This exercise uses 15 crystals of space group P3m1 that contain sulfur. Their minimum direct gaps come from calculations with GLLB-SC in GPAW. Structure relaxation was done earlier, with PBE+D3(BJ). Note the mean atomic mass column. It is taken from the formula, not from the calculations.

| crystal | mean atomic mass (u) | minimum direct gap (eV) |
|---|---|---|
| Hf2TiSe3S3 | 82.0 | 0.729 |
| TiSnSe2S2 | 64.8 | 0.789 |
| W2TeS3 | 98.6 | 1.242 |
| ZrHf3Se4S4 | 89.2 | 1.365 |
| W3MoSe5S3 | 94.9 | 1.404 |
| Zr3SnSe7S | 81.4 | 1.441 |
| W2Mo2Se7S | 95.4 | 1.523 |
| HfSn3Se6S2 | 89.4 | 1.563 |
| Mo2SeS3 | 61.2 | 1.613 |
| W4SeS7 | 86.6 | 1.678 |
| ZrSnSe2S2 | 72.0 | 1.968 |
| HfSnSe2S2 | 86.5 | 2.024 |
| Sn4SeS7 | 64.9 | 2.291 |
| HfSeS | 96.5 | 2.380 |
| Al4Te2SeS | 59.3 | 2.691 |

Of all the crystals, Al4Te2SeS has the largest minimum direct gap. It is 2.691 eV. At the other end stands Hf2TiSe3S3, with 0.729 eV. Sort the crystals by minimum direct gap. The mean atomic mass then rises and falls without a clear trend. The series TiSnSe2S2 0.789 eV, ZrSnSe2S2 1.968 eV, HfSnSe2S2 2.024 eV changes one element down a group. The minimum direct gap increases at each step.